Here we have 13 crystals of space group C2/m. Their mean nearest-neighbour distance and minimum direct gap were computed with PBEsol, using GPAW 26.7.0.

```
crystal      mean nearest-neighbour distance (Å)  minimum direct gap (eV)
Rb2K3Cl5                                  3.2344                      5.1
Sc2Si2O7                                  1.7210                      4.6
Rb12IBr10Cl                               3.4885                      3.8
Sr2TaAlO6                                 2.0805                      3.6
Ba2LaNbO6                                 2.1707                      3.3
MgHfTiO5                                  1.9460                      3.0
KSc2AgO4                                  2.1366                      2.8
MgV2O6                                    1.7349                      2.7
Na6LiAgS4                                 2.5485                      2.6
ScAlN2                                    2.0958                      1.6
Ba2LaAg5Te6                               2.8721                      1.0
Sc5In2N7                                  2.2160                      0.8
Pb5Te2Se3                                 3.0752                      0.3
```

The minimum direct gap and the mean nearest-neighbour distance appear to vary independently across this table. Of all entries, Rb12IBr10Cl has the largest mean nearest-neighbour distance, at 3.4885 Å, and Sc2Si2O7 the smallest, at 1.7210 Å.